Table of volume per atom, minimum direct gap and density: crystals that contain aluminium

This table holds calculated volume per atom, minimum direct gap and density for 9 crystals that contain aluminium. The method is PBE, and the program is VASP. Mean atomic mass comes from the formula, not from the calculations.

```
crystal     structure  volume per atom (Å³)  minimum direct gap (eV)  density (g/cm³)  mean atomic mass (u)
AlGaIn2N4        Fmm2                  13.4                      0.7              5.9                  47.8
YScAl2N4         Cmmm                  11.2                      0.8              4.5                  30.5
Al3InN4            Cm                  11.9                      2.1              4.4                  31.5
AlInCu2S4         I-4                  20.3                      0.7              4.1                  49.6
AlGa4P5            Cm                  20.9                      1.8              3.7                  46.1
Al2Ga2AsP3         Pm                  21.5                      1.4              3.5                  45.2
KAlMo2O8        P-3m1                  16.6                      3.9              3.2                  32.2
Al7As4P3           C2                  22.3                      1.7              3.1                  41.5
Al5AsP4           I-4                  21.4                      2.0              2.6                  33.4
```

The highest density belongs to AlGaIn2N4 (5.9 g/cm³), the lowest to Al5AsP4 (2.6 g/cm³). A larger volume per atom tends to go with a lower density. AlGa4P5 and KAlMo2O8 break the pattern. The volume per atom of AlGa4P5 is larger (20.9 Å³ against 16.6 Å³), but its density is higher (3.7 g/cm³ against 3.2 g/cm³). AlGa4P5 is denser than KAlMo2O8 despite its larger volume per atom, because its atoms are heavier on average: 46.1 u against 32.2 u. Density is the mean atomic mass divided by the volume per atom, so the heavier atoms outweigh the extra room. The 3 crystals that contain nitrogen have a mean density of 4.9 g/cm³. The others average 3.4 g/cm³.